# Values of defect formation energy, maximum shift of a host atom and outward shift of the neighbours for point defects in crystals that contain nitrogen

For 10 point defects in crystals that contain nitrogen, the table gives the defect formation energy, maximum shift of a host atom and outward shift of the neighbours as calculated with PET-OMat-S in UPET 0.3.1.

| crystal | crystal structure | defect | defect formation energy (eV) | max. shift of a host atom (Å) | mean outward shift of neighbours (Å) |
|---|---|---|---|---|---|
| Ge2SiN4 | Imma | Ge vacancy (4-fold site), cell of 27 atoms | 7.004 | 0.4 | 0.261 |
| Al2GaN3 | P3m1 | Al vacancy (site 2 of 2), +2% biaxial strain in the (0001) plane, cell of 23 atoms | 8.676 | 0.3 | 0.258 |
| YScInN3 | P3m1 | Y vacancy, cell of 23 atoms | 7.936 | 0.2 | 0.133 |
| Cu2NF | P-4m2 | Cu vacancy, cell of 31 atoms | 1.083 | 0.3 | 0.101 |
| ZrHfN2 | P-6m2 | Hf vacancy, cell of 47 atoms | 3.803 | 0.1 | 0.099 |
| YSc3AlN5 | Cm | Y-on-Sc antisite (site 1 of 3), cell of 30 atoms | 0.910 | 0.1 | 0.065 |
| Mn2HN | R-3m | N vacancy, cell of 27 atoms | 0.370 | 0.1 | 0.001 |
| Al3Ga2InN6 | Cm | Al-on-Ga antisite (site 2 of 2), cell of 36 atoms | -1.896 | 0.1 | -0.055 |
| AlGaIn2N4 | Pm | N vacancy (next to 1 Ga and 3 In), cell of 31 atoms | 1.127 | 0.2 | -0.069 |
| In2PN | P-4m2 | P vacancy, cell of 31 atoms | 0.706 | 0.4 | -0.241 |

Where the outward shift of the neighbours is larger, the defect formation energy is mostly higher too. An exception is the Y-on-Sc antisite in YSc3AlN5: its outward shift of the neighbours is larger than that of the N vacancy in AlGaIn2N4 (0.065 Å against -0.069 Å), yet its defect formation energy is lower (0.910 eV against 1.127 eV). A further exception is the Al-on-Ga antisite in Al3Ga2InN6. Its outward shift of the neighbours of -0.055 Å is larger than that of the P vacancy in In2PN (-0.241 Å), yet its defect formation energy of -1.896 eV is lower than the 0.706 eV of the P vacancy in In2PN. The outward shift of the neighbours of the Ge vacancy in Ge2SiN4, 0.261 Å, is the largest in the table, and that of the P vacancy in In2PN, -0.241 Å, is the smallest. All defects are taken as neutral, with energies for atoms exchanged with the pure elements.